**Table of formation energy, effective electron mass, mean nearest-neighbour distance and effective hole mass, crystals of two elements**

For 6 crystals of two elements, formation energy, effective electron mass, mean nearest-neighbour distance and effective hole mass were computed. The method was r2SCAN, and the program was VASP 6.6.1. The table shows the results.

| crystal | formation energy (eV/atom) | electron mass (mₑ) | mean nearest-neighbour distance (Å) | hole mass (mₑ) |
|---|---|---|---|---|
| Si5Sn3 (Pm) | 0.14 | 0.2 | 2.4394 | 0.14 |
| ZnO (P4_2/mnm) | −1.63 | 0.2 | 1.9434 | 0.53 |
| GeO2 (P4_12_12) | −1.77 | 0.4 | 1.7489 | 2.63 |
| Nb2O5 (Pmmn) | −2.94 | 0.7 | 1.8574 | 2.14 |
| WS3 (P4/ncc) | −0.41 | 0.7 | 2.1994 | 1.01 |
| HfO2 (P2_1/c) | −3.93 | 1.4 | 2.0658 | 2.51 |

A larger effective hole mass mostly goes with a lower formation energy. GeO2 and Nb2O5 break the trend. The effective hole mass is larger for GeO2 (2.63 mₑ) than for Nb2O5 (2.14 mₑ). The formation energy is higher for GeO2 (−1.77 eV/atom) than for Nb2O5 (−2.94 eV/atom). Si5Sn3 has the highest formation energy in the table, 0.14 eV/atom. The lowest formation energy belongs to HfO2, with −3.93 eV/atom.